Overview of band gaps in crystals of three elements

For 14 crystals of three elements, we calculated the band gaps with r2SCAN-L in VASP, and the results are collected below. Structures were not relaxed in these runs but taken from a prior relaxation with r2SCAN+rVV10. Unlike the other columns, the mean atomic mass comes straight from the formula rather than from the calculations.

| crystal | structure | mean atomic mass (u) | band gap (eV) |
|---|---|---|---|
| Ge2Sb2Te5 | P-3m1 | 114 | 0.0 |
| SnPb3Se4 | C2/m | 132 | 0.2 |
| GePb3Se4 | C2/m | 126 | 0.2 |
| B4P3N | Imm2 | 19 | 0.6 |
| Mo4Te3S5 | Cm | 77 | 0.7 |
| B2PN | Amm2 | 17 | 0.7 |
| Ge4Se3S | Pm | 70 | 1.1 |
| ZnPb2H6 | P2_1/c | 54 | 1.2 |
| ReTe2Cl12 | P-1 | 58 | 1.2 |
| Ge2SeS | Pmc2_1 | 64 | 1.2 |
| Ge4SeS3 | Pm | 58 | 1.3 |
| B4PN3 | Imm2 | 15 | 1.7 |
| ZnGe2H6 | P2_1/c | 24 | 2.7 |
| ZnH6C2 | P2_1/c | 11 | 4.4 |

Of all the entries, ZnH6C2 comes out with the largest band gap (4.4 eV) and Ge2Sb2Te5 with the smallest band gap (0.0 eV). The mean atomic mass and the band gap run roughly against each other in this table, in that a higher mean atomic mass usually comes with a smaller band gap. One exception is Ge2SeS against B4P3N: Ge2SeS has the higher mean atomic mass (64 u against 19 u), yet its band gap is larger, at 1.2 eV compared with 0.6 eV. Of the crystals in the table, 3 contain zinc. Their mean band gap is 2.8 eV, while that of the others is 0.8 eV.